# Data brief: volume per atom and density of crystals of space group Pmm2 that contain nitrogen

Calculations with PBEsol in VASP gave the volume per atom and density of 7 crystals of space group Pmm2 that contain nitrogen, which are listed in the table. No calculation was needed for the mean atomic mass, which followed from the formula.

| crystal | mean atomic mass (u) | volume per atom (Å³) | density (g/cm³) |
|---|---|---|---|
| Nb3MoN4 | 54 | 10.4 | 8.6 |
| AlC2N | 16 | 8.2 | 3.3 |
| ScAlN2 | 25 | 9.8 | 4.2 |
| HfNb2VN4 | 59 | 10.1 | 9.6 |
| Nb2CrWN4 | 60 | 9.9 | 10.0 |
| TaNb7N8 | 59 | 10.4 | 9.4 |
| HfTaCN | 96 | 11.5 | 13.9 |

Where the mean atomic mass was higher, the volume per atom was usually larger too. An exception appeared between Nb2CrWN4 and Nb3MoN4. The mean atomic mass was 60 u for Nb2CrWN4 and 54 u for Nb3MoN4, but the volume per atom was 9.9 Å³ and 10.4 Å³, so the volume per atom of Nb2CrWN4 was smaller. Of all entries, HfTaCN gave the largest volume per atom (11.5 Å³) and AlC2N the smallest (8.2 Å³).